The table collects calculated product of resistivity and mean free path and c-axis Drude plasma energy for 12 crystals of three elements. The method was PBEsol, and the unnamed program.

| crystal | structure | resistivity × mean free path (×10⁻¹⁶ Ω m²) | c-axis Drude plasma energy (eV) |
|---|---|---|---|
| Cu2PdSn | P-6m2 | 8.2 | 7.3 |
| Ga3AsN2 | P3m1 | 40.7 | 1.9 |
| TiGeSb | P4/nmm | 16.7 | 2.3 |
| TiVSi | P4/nmm | 11.4 | 2.8 |
| NbSiC2 | R3m | 13.8 | 3.8 |
| Ti2CuAg | P3m1 | 19.2 | 2.3 |
| NbRuN2 | P-6m2 | 8.3 | 4.6 |
| CaAl2Ga2 | P-3m1 | 13.7 | 4.0 |
| TiNbAl2 | I4/mmm | 10.2 | 5.1 |
| Zr2TiC3 | P-3m1 | 29.0 | 3.4 |
| TiWN2 | P-6m2 | 34.9 | 1.2 |
| PtIrSi2 | P4/mmm | 6.6 | 8.6 |

Of all the crystals listed, Ga3AsN2 has the largest product of resistivity and mean free path (40.7 ×10⁻¹⁶ Ω m²) and PtIrSi2 the smallest (6.6 ×10⁻¹⁶ Ω m²). As a rule, though not always, the crystals whose c-axis Drude plasma energy is higher are those whose product of resistivity and mean free path is smaller. Not every pair fits, however. For NbSiC2 and TiVSi the c-axis Drude plasma energy is 3.8 eV and 2.8 eV, and the product of resistivity and mean free path is 13.8 ×10⁻¹⁶ Ω m² and 11.4 ×10⁻¹⁶ Ω m², so the higher c-axis Drude plasma energy here goes with the larger product of resistivity and mean free path. Zr2TiC3 and TiGeSb also run against the tendency. Although the c-axis Drude plasma energy of Zr2TiC3 is higher (3.4 eV, compared with 2.3 eV for TiGeSb), its product of resistivity and mean free path is larger, at 29.0 ×10⁻¹⁶ Ω m² as opposed to 16.7 ×10⁻¹⁶ Ω m². The 3 crystals that contain nitrogen have a mean product of resistivity and mean free path of 28.0 ×10⁻¹⁶ Ω m², the others one of 14.3 ×10⁻¹⁶ Ω m².